This table covers 14 crystals of space group R-3m. The columns give mean nearest-neighbour distance, Young's modulus, transverse speed of sound and longitudinal speed of sound, calculated with PET-MAD-S 1.6 in UPET.

```
crystal    mean nearest-neighbour distance (Å)  Young's modulus (GPa)  transverse speed of sound (km/s)  longitudinal speed of sound (km/s)
ZrHf4N5                                 2.2586                    328                              3.25                               5.670
Ni3Sn2Te2                               2.5863                     68                              1.77                               3.544
CsLuF4                                  2.3159                     69                              2.10                               3.958
SrLa                                    3.8789                     21                              1.36                               2.449
YIn4N5                                  2.3423                    252                              3.54                               6.261
Ge2SeS                                  2.7485                     89                              2.67                               4.573
Hg2SeS                                  2.8086                     42                              1.27                               3.011
Zr2Nb3N5                                2.2336                    250                              3.49                               6.791
RbTe2Se6                                2.7296                     12                              1.01                               2.562
Al2In5N7                                2.2326                    282                              3.82                               6.812
GaBiN2                                  2.2700                    138                              2.24                               4.988
GaAs                                    2.4528                     93                              2.68                               4.634
AuPt                                    2.8220                     99                              1.33                               3.394
LiYS2                                   2.7327                     79                              3.13                               5.348
```

- SrLa has the largest mean nearest-neighbour distance in the table, 3.8789 Å. The smallest mean nearest-neighbour distance belongs to Al2In5N7, with 2.2326 Å.
- A higher longitudinal speed of sound mostly goes with a smaller mean nearest-neighbour distance.
- Compare LiYS2 and CsLuF4. For LiYS2, the longitudinal speed of sound is 5.348 km/s, for CsLuF4 it is 3.958 km/s. So the longitudinal speed of sound of LiYS2 is higher. But the mean nearest-neighbour distance of LiYS2, 2.7327 Å, is larger than that of CsLuF4, 2.3159 Å.